## Ionisation energy, minimum direct gap and electron affinity of films with (11-20) faces

For 10 films with (11-20) faces, we calculated the ionisation energy, minimum direct gap and electron affinity. The calculations used r2SCAN and were carried out in VASP.

| crystal | crystal structure | film | ionisation energy (eV) | minimum direct gap (eV) | electron affinity (eV) |
|---|---|---|---|---|---|
| NaYbS2(11-20) | R-3m | 3.9 Å | 5.98 | 3.611 | 2.37 |
| AlInP2(11-20) | R3m | 4.0 Å | 5.98 | 2.512 | 3.58 |
| MgO(11-20) | wurtzite | 9.9 Å | 5.88 | 3.784 | 2.10 |
| SiSn(11-20) | wurtzite | 4.2 Å, H-capped | 5.59 | 3.274 | 2.62 |
| AlBN2(11-20) | P3m1 | 10.0 Å | 5.20 | 3.131 | 2.12 |
| Al3GaBiAs3(11-20) | R3m | 6.2 Å | 5.10 | 0.292 | 4.81 |
| BaS(11-20) | NiAs type | 4.4 Å | 4.85 | 2.858 | 1.99 |
| ScInN2(11-20) | R-3m | 8.2 Å | 4.03 | 0.293 | 3.73 |
| HfSiC2(11-20) | P3m1 | 6.7 Å | 3.83 | 1.423 | 2.42 |
| K2PtC2(11-20) | P-3m1 | 10.4 Å | 2.23 | 0.757 | 1.47 |

Of all the crystals here, MgO(11-20) has the largest minimum direct gap, at 3.784 eV. Al3GaBiAs3(11-20) has the smallest, at 0.292 eV. The minimum direct gap and the ionisation energy mostly move together. A larger minimum direct gap usually comes with a higher ionisation energy.

Compare HfSiC2(11-20) with Al3GaBiAs3(11-20). The minimum direct gap is 1.423 eV for HfSiC2(11-20) and 0.292 eV for Al3GaBiAs3(11-20). The ionisation energy is 3.83 eV for HfSiC2(11-20) and 5.10 eV for Al3GaBiAs3(11-20). So HfSiC2(11-20) has the larger minimum direct gap but the lower ionisation energy. The tendency also breaks down for SiSn(11-20) and AlInP2(11-20). With 3.274 eV, SiSn(11-20) has a larger minimum direct gap than AlInP2(11-20), which has 2.512 eV. Even so, the ionisation energy of SiSn(11-20) is lower, at 5.59 eV versus 5.98 eV.